For 14 point defects in crystals that contain oxygen, the maximum atomic spin moment and maximum gap near the Fermi level were calculated with PBEsol using SIESTA, and the results are collected below. Crystal structures were taken from earlier r2SCAN relaxations.

<table>
<tr><th>crystal</th><th>crystal structure</th><th>defect</th><th>max. spin moment of an atom (μB)</th><th>max. gap near the Fermi level (eV)</th></tr>
<tr><td>Zr3HfO8</td><td>P-42m</td><td>16.7% Y</td><td>0.07</td><td>4.024</td></tr>
<tr><td>MgAl2Ga2CdO8</td><td>Imm2</td><td>Mg-on-Al antisite, cell of 28 atoms</td><td>0.15</td><td>2.897</td></tr>
<tr><td>LaYTa2O8</td><td>C2</td><td>Zr-doped, cell of 24 atoms</td><td>0.19</td><td>3.911</td></tr>
<tr><td>Ba2LaTaO6</td><td>Pmm2</td><td>La-on-Ba antisite, cell of 30 atoms</td><td>0.25</td><td>2.450</td></tr>
<tr><td>Sc2Si2O7</td><td>C2/m</td><td>16.7% Pb</td><td>0.25</td><td>3.159</td></tr>
<tr><td>ScInSi2O7</td><td>C2</td><td>Sc interstitial, cell of 34 atoms</td><td>0.41</td><td>2.077</td></tr>
<tr><td>B2O3</td><td>P3_121</td><td>F interstitial, cell of 46 atoms</td><td>0.47</td><td>4.967</td></tr>
<tr><td>NbInO4</td><td>P2/c</td><td>W-doped, cell of 24 atoms</td><td>0.47</td><td>2.847</td></tr>
<tr><td>HfO2</td><td>P2_1/c</td><td>12.5% N</td><td>0.58</td><td>2.794</td></tr>
<tr><td>WSnO4</td><td>P2_13</td><td>Al-doped, cell of 24 atoms</td><td>0.65</td><td>1.959</td></tr>
<tr><td>LaScSi2O7</td><td>C2</td><td>14.3% N</td><td>0.69</td><td>2.763</td></tr>
<tr><td>BSbO4</td><td>I4_1/amd</td><td>25% Mo</td><td>0.70</td><td>1.428</td></tr>
<tr><td>TaGa2SbO8</td><td>Cmmm</td><td>Ga vacancy, cell of 23 atoms</td><td>0.75</td><td>1.366</td></tr>
<tr><td>LiTaO3</td><td>R3c</td><td>Rh-doped, cell of 40 atoms</td><td>0.94</td><td>1.421</td></tr>
</table>

The maximum atomic spin moment is usually smaller where the maximum gap near the Fermi level is larger. The trend does not hold for the F interstitial in B2O3 and the Mg-on-Al antisite in MgAl2Ga2CdO8, among others: the F interstitial in B2O3 has the larger maximum gap near the Fermi level of the two (4.967 eV against 2.897 eV) but a larger maximum atomic spin moment (0.47 μB against 0.15 μB).